For this table we took 18 crystals that contain aluminium and ran MACE-MPA-0 calculations in MACE 0.3.16 to get their maximum zone-centre phonon frequency without LO shift, elastic constant C11, Young's modulus and volume per atom.

| crystal | structure | max. phonon at Γ, no LO shift (cm⁻¹) | C11 (GPa) | Young's modulus (GPa) | volume per atom (Å³) |
|---|---|---|---|---|---|
| CsAlSe2 | Fd-3m | 333.5 | 28.4 | 11 | 39.8 |
| AlGaAg2S4 | I-42m | 409.3 | 70.9 | 55 | 21.9 |
| Li2TiAl | Heusler | 435.4 | 92.8 | 118 | 14.6 |
| AlGa7As6N2 | R3m | 550.3 | 97.3 | 70 | 20.4 |
| ZnAlPd | half-Heusler | 223.8 | 97.4 | 33 | 17.5 |
| Al2In3As4P | R3m | 412.2 | 106.1 | 67 | 26.3 |
| Al3Co | P-3m1 | 279.9 | 146.7 | 106 | 14.0 |
| MgAlAu2 | P6_3/mmc | 268.6 | 161.2 | 95 | 18.2 |
| ScAlIn2N4 | I-4 | 625.8 | 169.8 | 138 | 14.2 |
| Al7Pd3 | Im-3m | 347.3 | 200.1 | 116 | 16.8 |
| Al2CuRh2 | P3m1 | 330.1 | 204.3 | 100 | 15.3 |
| Al3BP2N2 | P-4m2 | 621.3 | 215.9 | 177 | 13.1 |
| Al2CS | P3m1 | 705.5 | 234.5 | 142 | 15.7 |
| TiAl3Co3Mo | R-3m | 381.2 | 249.9 | 159 | 13.2 |
| TiAlCoRh | P4mm | 351.5 | 256.6 | 203 | 13.4 |
| Al2GaCo3 | P4/mmm | 358.8 | 285.3 | 261 | 11.7 |
| TaNbAl2Pb4O12 | I4/mmm | 875.3 | 300.0 | 237 | 12.8 |
| La2ScAlO6 | Fm-3m | 768.2 | 327.4 | 233 | 12.1 |

There was a rough trend: a higher elastic constant C11 tended to come with a higher Young's modulus. One exception was MgAlAu2 against Li2TiAl. MgAlAu2 had the higher elastic constant C11 (161.2 GPa against 92.8 GPa), yet its Young's modulus was lower, 95 GPa against 118 GPa. Likewise, when we put Al2CuRh2 next to ScAlIn2N4, Al2CuRh2 had the higher elastic constant C11 at 204.3 GPa compared with 169.8 GPa, but for Young's modulus it was the other way round from what the trend suggested, with 100 GPa for Al2CuRh2 being lower than 138 GPa for ScAlIn2N4. Of all the crystals, La2ScAlO6 had the highest elastic constant C11, 327.4 GPa, and CsAlSe2 had the lowest elastic constant C11, 28.4 GPa.